Below you'll find shear modulus, mean nearest-neighbour distance and Poisson's ratio of 10 crystals of space group R32, as calculated with SevenNet-l3i5+D3(BJ) in SevenNet 0.13.0. Mean atomic masses are taken from the formulas rather than calculated.

| crystal | shear modulus (GPa) | mean atomic mass (u) | mean nearest-neighbour distance (Å) | Poisson's ratio |
|---|---|---|---|---|
| GaInS3 | 21 | 56.14 | 2.4821 | 0.3857 |
| CdSnO3 | 44 | 55.82 | 2.1292 | 0.3622 |
| YInO3 | 56 | 50.34 | 2.1893 | 0.3311 |
| ScIn3O6 | 62 | 48.54 | 2.1249 | 0.3314 |
| YGaO3 | 62 | 41.33 | 2.0771 | 0.3315 |
| AlInO3 | 87 | 37.96 | 1.9791 | 0.3067 |
| ZnCdC2O6 | 38 | 29.78 | 1.4796 | 0.3420 |
| AlGaO3 | 113 | 28.94 | 1.8999 | 0.2819 |
| ScAlO3 | 100 | 23.99 | 1.9592 | 0.2896 |
| Mg2SiCO6 | 48 | 18.47 | 1.5590 | 0.2245 |

Crystals with a higher shear modulus mostly have a lower Poisson's ratio, though not in every case. AlInO3 goes against this: its shear modulus is higher than that of Mg2SiCO6 (87 GPa against 48 GPa), yet its Poisson's ratio is higher, 0.3067 against 0.2245.